The table below lists the calculated band gaps of 19 crystals that contain antimony, obtained with LDA in SIESTA. The geometries were taken from an earlier relaxation carried out with r2SCAN+D3(BJ). Note on the columns: the mean atomic mass is derived from the formula, not from the calculations.

| crystal | band gap (eV) | mean atomic mass (u) |
|---|---|---|
| PtSb2 (P-3m1) | 0.000 | 146 |
| B7SbP8 (Pmm2) | 0.000 | 28 |
| BiSbSe3 (C2/m) | 0.302 | 114 |
| AuSbP2Se6 (C2) | 1.056 | 85 |
| Sb3S3O2 (I4/mmm) | 0.000 | 62 |
| BiSbTe2S (R3m) | 0.287 | 124 |
| BiSbTe3 (P2_1/m) | 0.278 | 143 |
| GaSbTeSe2 (Cm) | 0.000 | 95 |
| GaSb3Te2Se4 (Cm) | 0.158 | 101 |
| BiSbS3 (C2/m) | 0.794 | 85 |
| Sb2S3 (Pnma) | 1.156 | 68 |
| AgSbP2Se6 (C2) | 1.045 | 77 |
| AlB3SbN3 (Pmm2) | 0.000 | 28 |
| AlB3Sb4 (C2/m) | 0.000 | 68 |
| Sb4Se3S3 (Pm) | 0.853 | 82 |
| Sb4Se3S3 (Pmn2_1) | 0.884 | 82 |
| CuSbP2Se6 (C2) | 0.792 | 72 |
| BiSbTe3 (P3m1) | 0.241 | 143 |
| Sb4Te3Se3 (Cm) | 0.193 | 111 |

Within this table, the band gap and the mean atomic mass show no clear relation to each other.

As a rule, LDA gives band gaps that are smaller than the measured values.